Below you will find 11 crystals that contain oxygen. Their phonon-limited resistivity at 300 K and product of resistivity and mean free path were calculated with r2SCAN, and the unnamed code was the program used.

```
crystal,resistivity from phonons at 300 K (μΩ cm),resistivity × mean free path (×10⁻¹⁶ Ω m²)
Lu4O (Pm-3m),71.9,10.9
Zr4O (Pm-3m),20.4,11.1
Y3ScO (Pm-3m),78.1,11.2
Ti4O (Pm-3m),28.5,11.4
Lu2Y2O (P4/mmm),81.2,14.1
BaTaO3 (cubic perovskite),10.1,15.1
NbVCO (P3m1),27.2,18.0
MgSc3O (Pm-3m),28.0,20.3
SrCuO2 (P4/mmm),10.8,20.5
SrAgO2 (P4/mmm),14.7,21.5
CoPtO2 (R-3m),3.5,22.3
```

A quick scan shows that the product of resistivity and mean free path ranges from 10.9 ×10⁻¹⁶ Ω m² for Lu4O up to 22.3 ×10⁻¹⁶ Ω m² for CoPtO2. One trend stands out: when the product of resistivity and mean free path is larger, the phonon-limited resistivity at 300 K is in most cases lower. Not every pair follows it. Compare Lu2Y2O and Zr4O: the product of resistivity and mean free path of Lu2Y2O is 14.1 ×10⁻¹⁶ Ω m², that of Zr4O is 11.1 ×10⁻¹⁶ Ω m², but for the phonon-limited resistivity at 300 K we find 81.2 μΩ cm for Lu2Y2O and 20.4 μΩ cm for Zr4O, so the phonon-limited resistivity at 300 K of Lu2Y2O is higher. For a further exception, take MgSc3O and BaTaO3. You would expect MgSc3O, with the larger product of resistivity and mean free path of 20.3 ×10⁻¹⁶ Ω m² against 15.1 ×10⁻¹⁶ Ω m², to follow the trend. Its phonon-limited resistivity at 300 K, however, is higher: 28.0 μΩ cm for MgSc3O compared with 10.1 μΩ cm for BaTaO3. Even with almost the same product of resistivity and mean free path, 11.1 ×10⁻¹⁶ Ω m² for Zr4O and 11.2 ×10⁻¹⁶ Ω m² for Y3ScO, these two crystals differ clearly in phonon-limited resistivity at 300 K, at 20.4 μΩ cm and 78.1 μΩ cm.